# Crystals of space group Pm-3m: volume per atom and density of states near the Fermi level

Using r2SCAN in VASP, I worked out the volume per atom and density of states near the Fermi level for 15 crystals of space group Pm-3m, and these calculated values make up the table below.

| crystal | volume per atom (Å³) | DOS within 0.2 eV of the Fermi level (states/eV per atom) |
|---|---|---|
| Ti3NbN4 | 9.961 | 0.43 |
| Ta3MoC4 | 10.972 | 0.40 |
| HfNb3N4 | 11.127 | 0.44 |
| Sc3ZrN4 | 11.582 | 0.14 |
| Zr3NbN4 | 11.726 | 0.40 |
| GaIn3N4 | 11.990 | 0.20 |
| ScSn3N4 | 13.507 | 0.35 |
| Zn3SnO | 15.676 | 0.35 |
| S | 16.935 | 0.44 |
| Cd3PdN | 18.062 | 0.40 |
| Sc3AlC | 18.340 | 0.13 |
| Sc3SnC | 18.597 | 0.48 |
| NbSe | 21.292 | 0.59 |
| CdSn3S4 | 23.301 | 0.13 |
| Ba3GaO | 31.959 | 0.94 |

I could not find a clear connection between the density of states near the Fermi level and the volume per atom in these results.